Calculated maximum zone-centre phonon frequency without LO shift and mean nearest-neighbour distance for crystals that contain bismuth

The table lists maximum zone-centre phonon frequency without LO shift and mean nearest-neighbour distance for 8 crystals that contain bismuth, all calculated with PET-OMat-S in UPET.

| crystal | max. phonon at Γ, no LO shift (cm⁻¹) | mean nearest-neighbour distance (Å) |
|---|---|---|
| NaBiTe2 (P3m1) | 165.0 | 2.9750 |
| LaHf3Bi5 (P-62m) | 151.0 | 2.8923 |
| MgZn5Bi4 (P-42m) | 192.7 | 2.8537 |
| GeBi2Te2Se2 (Imm2) | 183.9 | 2.7809 |
| Cu2BiBr (P-6m2) | 128.2 | 2.7623 |
| V4AlPd2Bi (Cm) | 302.5 | 2.5367 |
| BiPSe4 (Cm) | 373.3 | 2.4600 |
| VBiSe4 (Cmcm) | 374.5 | 2.3615 |

There is a general tendency here for a larger mean nearest-neighbour distance to go with a lower maximum zone-centre phonon frequency without LO shift. Compare NaBiTe2 with Cu2BiBr: NaBiTe2 has the larger mean nearest-neighbour distance (2.9750 Å against 2.7623 Å) but the higher maximum zone-centre phonon frequency without LO shift (165.0 cm⁻¹ against 128.2 cm⁻¹). Of all entries, VBiSe4 shows the highest maximum zone-centre phonon frequency without LO shift (374.5 cm⁻¹) and Cu2BiBr the lowest (128.2 cm⁻¹). The 3 crystals that contain selenium have a mean maximum zone-centre phonon frequency without LO shift of 310.6 cm⁻¹, the others one of 187.9 cm⁻¹.